# Calculated outward shift of the neighbours and defect formation energy for cadmium vacancies

The table below gives the outward shift of the neighbours and defect formation energy for 12 cadmium vacancies. All numbers come from MACE-MPA-0 calculations run in MACE.

| crystal | crystal structure | defect | mean outward shift of neighbours (Å) | defect formation energy (eV) |
|---|---|---|---|---|
| CdTe | I-4m2 | Cd vacancy, +0.75% biaxial strain in the (001) plane, cell of 31 atoms | −0.2 | 0.266 |
| Cd2Sn2Sb3P | C2 | Cd vacancy, cell of 31 atoms | −0.3 | 1.012 |
| Cd2Hg2Te3Se | R3m | Cd vacancy (next to 4 Te), cell of 31 atoms | −0.2 | 1.501 |
| Cd3Se2S | Cm | Cd vacancy (site 1 of 6), cell of 35 atoms | −0.2 | 2.148 |
| Cd4SeS3 | P3m1 | Cd vacancy (site 2 of 4), cell of 31 atoms | −0.2 | 2.519 |
| Cd2SeS | P3m1 | Cd vacancy (next to 4 S), cell of 31 atoms | −0.1 | 2.592 |
| Lu2CdS4 | spinel | Cd vacancy, cell of 27 atoms | 0.0 | 2.628 |
| Cd6TeSe2S3 | P3m1 | Cd vacancy (site 1 of 6), cell of 35 atoms | 0.0 | 2.742 |
| Cd2HgCl6 | – | Cd vacancy, sheet, cell of 26 atoms | 0.3 | 3.430 |
| CsCdCl3 | cubic perovskite | Cd vacancy, cell of 39 atoms | 0.2 | 4.094 |
| CdSnO3 | C2/m | Cd vacancy, cell of 29 atoms | 0.1 | 4.220 |
| Cd3SiO5 | P4/nmm | Cd vacancy (5-fold site), cell of 35 atoms | 0.1 | 4.490 |

- The table spans values of the defect formation energy from 0.266 eV to 4.490 eV. The top value is found for the Cd vacancy in Cd3SiO5. The bottom value is found for the Cd vacancy in CdTe.
- Most crystals with a larger outward shift of the neighbours also show a higher defect formation energy. This does not have to hold for every pair.
- Comparing the Cd vacancy in Cd2HgCl6 and the Cd vacancy in Cd3SiO5 shows an exception. The outward shift of the neighbours is larger for the Cd vacancy in Cd2HgCl6 (0.3 Å) than for the Cd vacancy in Cd3SiO5 (0.1 Å). The defect formation energy, however, is lower for the Cd vacancy in Cd2HgCl6 (3.430 eV) than for the Cd vacancy in Cd3SiO5 (4.490 eV).
- A mean defect formation energy of 1.503 eV is found for the 3 crystals that contain tellurium. The remaining crystals give a mean of 3.015 eV.

We consider only neutral defects. Each energy assumes that atoms are exchanged with the pure elements.